**How crystals of three elements compare in volume per atom and density**

For 10 crystals of three elements, we calculate the volume per atom and density with PBE+D4, running the calculations in VASP, and collect the results in the table below. We take the mean atomic mass straight from each formula rather than from the calculations.

```
crystal          structure  volume per atom (Å³)  density (g/cm³)  mean atomic mass (u)
CsSnI3    cubic perovskite                 46.89             4.48                 126.5
CsPbCl3   cubic perovskite                 36.54             4.06                  89.3
Lu2AlSb2              Immm                 23.95             8.60                 124.1
SrAuSi3               I4mm                 19.06             6.43                  73.8
EuZn2P2              P-3m1                 19.04             6.01                  68.9
RbCdF3    cubic perovskite                 17.95             4.72                  51.0
LaIrSi3               I4mm                 17.68             7.80                  83.1
CaMn2P2              P-3m1                 16.34             4.31                  42.4
NaCN                  Imm2                 16.07             1.69                  16.3
YNi2P2              I4/mmm                 13.72             6.49                  53.6
```

The volume per atom ranges from 13.72 Å³ for YNi2P2 up to 46.89 Å³ for CsSnI3. Where the volume per atom is larger, the mean atomic mass tends to be higher too.

Compare EuZn2P2 with LaIrSi3. The volume per atom is larger for EuZn2P2, 19.04 Å³ against 17.68 Å³, and still the mean atomic mass of EuZn2P2 is lower: 68.9 u against 83.1 u. The mean volume per atom reaches 16.37 Å³ in the 3 crystals that contain phosphorus and 25.45 Å³ in the remaining crystals.